## Crystals that contain barium, with calculated volume per atom and density

This table gives the volume per atom and density of 12 crystals that contain barium. The values come from PET-OMAD-S calculations run in UPET. The column with the mean atomic mass comes from the formula alone.

```
crystal             volume per atom (Å³)  density (g/cm³)  mean atomic mass (u)
Ba2ZrTiTe6 (P-3m1)                 31.42            6.233                117.94
Ba2GaSbO6 (P4/mmm)                 13.26            7.039                 56.21
BaSi2 (P-3m1)                      24.58            4.357                 64.50
Ba2ZrHfO6 (Fm-3m)                  14.48            7.345                 64.04
BaO (NiAs type)                    20.15            6.318                 76.66
BaCu4As2 (R-3m)                    17.40            7.382                 77.34
BaN2 (C2/c)                        18.00            5.085                 55.11
BaCaIN (Pmm2)                      32.72            4.039                 79.58
BaSrAl8 (Cmmm)                     22.35            3.275                 44.08
BaLi2GeS4 (I-42m)                  21.92            3.334                 44.01
Ba2TiPbO6 (Fm-3m)                  14.05            7.393                 62.57
BaSrHf2O6 (Fm-3m)                  14.04            8.018                 67.79
```

Among these crystals, the volume per atom is largest for BaCaIN (32.72 Å³). It is smallest for Ba2GaSbO6 (13.26 Å³). A higher density tends to go with a smaller volume per atom. The rule does not hold for every pair. Ba2ZrTiTe6 and BaLi2GeS4 form an exception. The density of Ba2ZrTiTe6 is 6.233 g/cm³, against 3.334 g/cm³ for BaLi2GeS4. The volume per atom of Ba2ZrTiTe6 is 31.42 Å³, which is larger than the 21.92 Å³ of BaLi2GeS4. Why is Ba2ZrTiTe6 denser than BaLi2GeS4? Its atoms are heavier on average, 117.94 u against 44.01 u. The larger volume per atom of Ba2ZrTiTe6 does not offset this. Density is mass over volume, so this is the entire reason.

The calculations cover crystals that may never have been made. Some of them exist only on paper.